**Formation energy, maximum zone-centre phonon frequency without LO shift and elastic constant C12 of crystals of space group R3m**

Calculated values only: formation energy, maximum zone-centre phonon frequency without LO shift and elastic constant C12 of 8 crystals of space group R3m, obtained with VASP 6.6.1 at the LDA level.

```json
[
  {"crystal": "Sn4SeS7", "formation energy (eV/atom)": -0.48, "max. phonon at Γ, no LO shift (cm⁻¹)": 315, "C12 (GPa)": 24.55},
  {"crystal": "ZnCdTe2", "formation energy (eV/atom)": -0.36, "max. phonon at Γ, no LO shift (cm⁻¹)": 182, "C12 (GPa)": 35.36},
  {"crystal": "AlGaSbAs", "formation energy (eV/atom)": -0.24, "max. phonon at Γ, no LO shift (cm⁻¹)": 329, "C12 (GPa)": 40.27},
  {"crystal": "MoAsBr", "formation energy (eV/atom)": -0.37, "max. phonon at Γ, no LO shift (cm⁻¹)": 312, "C12 (GPa)": 40.50},
  {"crystal": "MgZnSe2", "formation energy (eV/atom)": -0.93, "max. phonon at Γ, no LO shift (cm⁻¹)": 303, "C12 (GPa)": 44.38},
  {"crystal": "AlIn4As2P3", "formation energy (eV/atom)": -0.25, "max. phonon at Γ, no LO shift (cm⁻¹)": 377, "C12 (GPa)": 46.48},
  {"crystal": "Al2PN", "formation energy (eV/atom)": -0.81, "max. phonon at Γ, no LO shift (cm⁻¹)": 654, "C12 (GPa)": 67.80},
  {"crystal": "YSc2AlN4", "formation energy (eV/atom)": -1.97, "max. phonon at Γ, no LO shift (cm⁻¹)": 676, "C12 (GPa)": 134.44}
]
```

The maximum zone-centre phonon frequency without LO shift mostly follows the elastic constant C12: the higher the one, the higher the other, with some exceptions. MgZnSe2 and Sn4SeS7 go against this: MgZnSe2 has the higher elastic constant C12 (44.38 GPa against 24.55 GPa), yet its maximum zone-centre phonon frequency without LO shift is lower, 303 cm⁻¹ against 315 cm⁻¹.